The following table gives the formation energy and volume per atom of 19 crystals that contain hafnium, as calculated with PBE in the unnamed code. The mean atomic mass given in the table was not a result of the calculations but followed directly from the chemical formula.

<table>
<tr><th>crystal</th><th>structure</th><th>mean atomic mass (u)</th><th>formation energy (eV/atom)</th><th>volume per atom (Å³)</th></tr>
<tr><td>Hf4Ta2In5</td><td>C2/c</td><td>150.00</td><td>−0.0408</td><td>21.8</td></tr>
<tr><td>HfAu2</td><td>I4/mmm</td><td>190.81</td><td>−0.5703</td><td>18.8</td></tr>
<tr><td>Zr3HfSi4</td><td>Pmm2</td><td>70.56</td><td>−0.5403</td><td>18.2</td></tr>
<tr><td>HfC</td><td>P3m1</td><td>95.25</td><td>0.0079</td><td>16.4</td></tr>
<tr><td>ZrHf2N4</td><td>Pm</td><td>72.03</td><td>−1.4719</td><td>16.2</td></tr>
<tr><td>HfTiSi2</td><td>Pmmm</td><td>70.63</td><td>−0.4654</td><td>16.1</td></tr>
<tr><td>BaSrHf2O6</td><td>P4/mmm</td><td>67.79</td><td>−3.3072</td><td>14.6</td></tr>
<tr><td>KHf2AlO6</td><td>Fm-3m</td><td>51.91</td><td>−2.2700</td><td>14.0</td></tr>
<tr><td>Y2HfNbO7</td><td>Cm</td><td>51.02</td><td>−3.1589</td><td>13.8</td></tr>
<tr><td>HfNbO4</td><td>Cmmm</td><td>55.90</td><td>−2.9065</td><td>12.5</td></tr>
<tr><td>ZrHfO4</td><td>Pc</td><td>55.62</td><td>−3.4407</td><td>11.9</td></tr>
<tr><td>ZrHf3O8</td><td>P-1</td><td>62.89</td><td>−3.4015</td><td>11.4</td></tr>
<tr><td>ZrHf2TaNbN5</td><td>Imm2</td><td>79.21</td><td>−1.3757</td><td>11.4</td></tr>
<tr><td>HfTaN2</td><td>P4/nmm</td><td>96.86</td><td>−1.2415</td><td>11.3</td></tr>
<tr><td>HfWO4</td><td>Pc</td><td>71.05</td><td>−2.4600</td><td>11.2</td></tr>
<tr><td>HfNbO4</td><td>Pmmn</td><td>55.90</td><td>−2.8394</td><td>11.1</td></tr>
<tr><td>HfTa4NbN6</td><td>Cm</td><td>89.94</td><td>−1.0334</td><td>11.0</td></tr>
<tr><td>ZrHfTi2O8</td><td>Amm2</td><td>41.12</td><td>−3.1014</td><td>10.8</td></tr>
<tr><td>ZrHfMo2O8</td><td>P2/m</td><td>49.13</td><td>−2.4797</td><td>10.6</td></tr>
</table>

A tendency was apparent for the mean atomic mass to be higher in crystals whose formation energy was higher. This did not hold for ZrHfMo2O8 and ZrHf3O8. The formation energy of ZrHfMo2O8, −2.4797 eV/atom, exceeded that of ZrHf3O8, −3.4015 eV/atom, but the mean atomic mass of ZrHfMo2O8 was lower, at 49.13 u against 62.89 u. The formation energy was highest for HfC, at 0.0079 eV/atom, and lowest for ZrHfO4, at −3.4407 eV/atom.